Volume per atom and formation energy of crystals that contain indium from calculation

We calculated the volume per atom and formation energy of 7 crystals that contain indium with LDA, using CP2K, and collect the results in the table below.

\begin{tabular}{lrrr}
\hline
crystal & structure & volume per atom (Å³) & formation energy (eV/atom) \\
\hline
InBN2 & Amm2 & 11.3 & -0.25 \\
Al2InBP4 & P3m1 & 19.0 & -0.22 \\
AlGaIn2P4 & P-4m2 & 22.2 & -0.36 \\
In5AsP3N & R3m & 23.4 & -0.09 \\
GaIn4SbAs4 & Imm2 & 27.6 & -0.20 \\
In2GeSb2Te7 & P3m1 & 29.5 & -0.18 \\
AlGaInSb3 & Imm2 & 29.9 & -0.14 \\
\hline
\end{tabular}

Values of the formation energy span the interval between -0.36 eV/atom, found for AlGaIn2P4, and -0.09 eV/atom, found for In5AsP3N. For the majority of entries, a crystal whose volume per atom is larger than that of another also has a higher formation energy. This trend is not without exceptions. In2GeSb2Te7 has a larger volume per atom than In5AsP3N (29.5 Å³ against 23.4 Å³), yet its formation energy is lower (-0.18 eV/atom against -0.09 eV/atom).